This table collects calculated distance to the site's neighbours and change in volume per atom for 8 point defects in crystals that contain indium. All values come from PBEsol calculations carried out in the unnamed plane-wave code.

| crystal | crystal structure | defect | mean distance to neighbours (Å) | change in volume (%) |
|---|---|---|---|---|
| In4Ag3 | Amm2 | 12.5% Cd | 3.04 | -0.730 |
| CuInS2 | I-42d | 10% Ga | 2.32 | -1.268 |
| ScInN2 | Pmn2_1 | O-doped, cell of 32 atoms | 2.16 | 0.653 |
| Al3In2Sb5 | R3m | 12.5% Si | 2.63 | -0.643 |
| AlGaIn2P4 | Cm | 12.5% Si, −2% biaxial strain in the (001) plane | 2.29 | -0.706 |
| Ga3In2P5 | R3m | 12.5% Hg | 2.49 | -0.440 |
| Sc3InN2 | P6_3/mmc | C-doped, cell of 36 atoms | 2.24 | 0.826 |
| ScAl2InN4 | I-4 | Y-doped, cell of 32 atoms | 2.21 | 1.497 |

The change in volume per atom is largest for Y-doped ScAl2InN4 and smallest for CuInS2 with 10% Ga, the two values being 1.497 % and -1.268 %. As a rule, though not without exceptions, the crystals whose change in volume per atom is larger have the smaller distance to the site's neighbours. Compared with CuInS2 with 10% Ga, Al3In2Sb5 with 12.5% Si has the larger change in volume per atom (-0.643 % against -1.268 %) and yet the larger distance to the site's neighbours (2.63 Å against 2.32 Å). Another exception concerns Ga3In2P5 with 12.5% Hg and AlGaIn2P4 with 12.5% Si. Of the two, Ga3In2P5 with 12.5% Hg has the larger change in volume per atom, -0.440 % as opposed to -0.706 %, whereas its distance to the site's neighbours is larger: 2.49 Å for Ga3In2P5 with 12.5% Hg and 2.29 Å for AlGaIn2P4 with 12.5% Si. Among the entries, 3 crystals contain scandium. Their mean change in volume per atom is 0.992 %, while that of the others is -0.757 %.